Maximum gap near the Fermi level, maximum shift of a host atom and outward shift of the neighbours of point defects in crystals that contain zinc

The table below lists the maximum gap near the Fermi level, maximum shift of a host atom and outward shift of the neighbours of 11 point defects in crystals that contain zinc. All values were calculated with PBE in VASP.

| crystal | crystal structure | defect | max. gap near the Fermi level (eV) | max. shift of a host atom (Å) | mean outward shift of neighbours (Å) |
|---|---|---|---|---|---|
| MgZnCd2O4 | Pm | Zn-on-Cd antisite (site 1 of 2), cell of 32 atoms | 0.6 | 0.21 | −0.183 |
| Mg2Zn3Te4Se | R3m | Te vacancy (site 4 of 4), cell of 29 atoms | 0.6 | 0.52 | −0.310 |
| Mg4ZnSe5 | I4/m | Zn-on-Mg antisite, cell of 30 atoms | 0.8 | 0.07 | −0.033 |
| MgZn3O4 | R3m | Mg-on-Zn antisite (site 1 of 3), cell of 32 atoms | 1.2 | 0.04 | −0.020 |
| MgZn5O6 | R3 | O vacancy (site 3 of 4), cell of 23 atoms | 1.4 | 0.25 | −0.192 |
| ZnCd3SeS3 | P3m1 | S vacancy (site 2 of 3), cell of 31 atoms | 1.5 | 0.69 | −0.235 |
| MgZn7O8 | Pm | O vacancy (site 3 of 8), cell of 31 atoms | 1.6 | 0.22 | −0.185 |
| Mg3Zn2O5 | C2/m | O vacancy (next to 2 Mg and 4 Zn), cell of 29 atoms | 1.9 | 0.15 | −0.068 |
| ZnS | R3m | S vacancy (site 4 of 5), cell of 29 atoms | 2.0 | 0.49 | −0.246 |
| MgZnO2 | R-3m | Mg-on-Zn antisite, cell of 32 atoms | 2.2 | 0.03 | −0.027 |
| MgZnAl4O8 | F-43m | O vacancy (next to 3 Al and 1 Mg), cell of 27 atoms | 2.3 | 0.18 | −0.047 |

In this table, maximum gap near the Fermi level and maximum shift of a host atom are not related in any clear way. If only the 3 crystals that contain selenium are considered, a mean maximum gap near the Fermi level of 1.0 eV is obtained, compared with 1.6 eV for the remaining crystals.